## Calculated density of states near the Fermi level and work function for films that contain tungsten

Below are density of states near the Fermi level and work function of 6 films that contain tungsten. All values come from vdW-DF-C09 calculations in SIESTA. The crystal structures were relaxed beforehand with PBEsol.

| crystal | crystal structure | film | DOS within 0.2 eV of the Fermi level (states/eV per atom) | work function (eV) |
|---|---|---|---|---|
| TaW3(010) | Cmmm | 4.5 Å | 1.107 | 4.52 |
| NbW8(100) | – | 10 Å, W at the surface | 0.727 | 3.82 |
| TaWSi4(100) | Cmmm | 6.9 Å | 0.712 | 4.22 |
| W5Mo2(110) | C2/m | 12.9 Å | 0.680 | 4.24 |
| WP(100) | Pnma | 5.7 Å | 0.538 | 5.07 |
| RuWO4(010) | Cmmm | 13.7 Å | 0.464 | 5.38 |

TaW3(010) has the highest density of states near the Fermi level in the table, 1.107 states/eV per atom. The lowest density of states near the Fermi level, 0.464 states/eV per atom, belongs to RuWO4(010). The density of states near the Fermi level and the work function largely run against each other: a higher density of states near the Fermi level usually comes with a smaller work function. TaW3(010) departs from this. Its density of states near the Fermi level is higher than that of TaWSi4(100) (1.107 states/eV per atom against 0.712 states/eV per atom), yet its work function is larger (4.52 eV against 4.22 eV).